Here are the calculated formation energy, density and lattice parameter a for 7 crystals of space group I4/mmm that contain antimony, obtained with PBE in Quantum ESPRESSO.

```
crystal,formation energy (eV/atom),density (g/cm³),a (Å)
Bi4Sb,0.152,10.326,3.9421
LiAu2Sb2,-0.076,8.328,4.6248
Ni9Sn2Sb,-0.132,9.428,3.7944
BaMnBiSb,-0.526,6.859,4.5725
Ba4Sb2O,-1.539,5.231,5.2807
Sr4Sb2O,-1.586,4.668,4.9971
Ca4Sb2O,-1.631,3.860,4.7005
```

Of the crystals in the table, Ba4Sb2O has the largest lattice parameter a, 5.2807 Å, and Ni9Sn2Sb the smallest lattice parameter a, 3.7944 Å. The density and the lattice parameter a mostly run opposite: where the density is higher, the lattice parameter a tends to be smaller. Compare Ba4Sb2O with Ca4Sb2O: density 5.231 g/cm³ against 3.860 g/cm³, lattice parameter a 5.2807 Å against 4.7005 Å. The density of Ba4Sb2O is higher, and still its lattice parameter a is larger. Down one group, with the rest of the formula fixed, the lattice parameter a rises at each step: Ca4Sb2O 4.7005 Å, Sr4Sb2O 4.9971 Å, Ba4Sb2O 5.2807 Å. PBE usually gives volumes slightly larger than measured, and so densities slightly too low.